# Change in volume per atom and distance to the site's neighbours of palladium-doped crystals

The table lists the change in volume per atom and distance to the site's neighbours of 9 palladium-doped crystals, calculated with PBE in Quantum ESPRESSO.

| crystal | crystal structure | defect | change in volume (%) | mean distance to neighbours (Å) |
|---|---|---|---|---|
| Ag | fcc | Pd-doped, cell of 27 atoms | -0.69 | 2.9133 |
| Au | fcc | Pd-doped, cell of 27 atoms | -0.58 | 2.9163 |
| K2NiAs2 | C2/c | Pd-doped, cell of 30 atoms | 1.28 | 2.5354 |
| CoSi2 | fluorite | Pd-doped, cell of 24 atoms | 2.81 | 2.4678 |
| Ti3Ir | Pm-3n | Pd-doped, cell of 32 atoms | 0.37 | 2.8374 |
| NiSi2 | fluorite | Pd-doped, cell of 24 atoms | 2.94 | 2.4639 |
| InAu | P4/mmm | Pd-doped, cell of 32 atoms | -0.77 | 2.9847 |
| MgAu | CsCl type | Pd-doped, cell of 32 atoms | -0.73 | 2.8285 |
| Pt | hcp | Pd-doped, cell of 36 atoms | -0.08 | 2.8089 |

Crystals with a larger change in volume per atom mostly had a smaller distance to the site's neighbours. Against this tendency, the distance to the site's neighbours of Pd-doped Au (2.9163 Å) was larger than that of Pd-doped MgAu (2.8285 Å), even though its change in volume per atom was larger (-0.58 % against -0.73 %).

The 3 crystals that contain gold had a mean change in volume per atom of -0.69 %, the others one of 1.10 %. Of all entries, the change in volume per atom of Pd-doped NiSi2 was largest (2.94 %), and that of Pd-doped InAu was smallest (-0.77 %).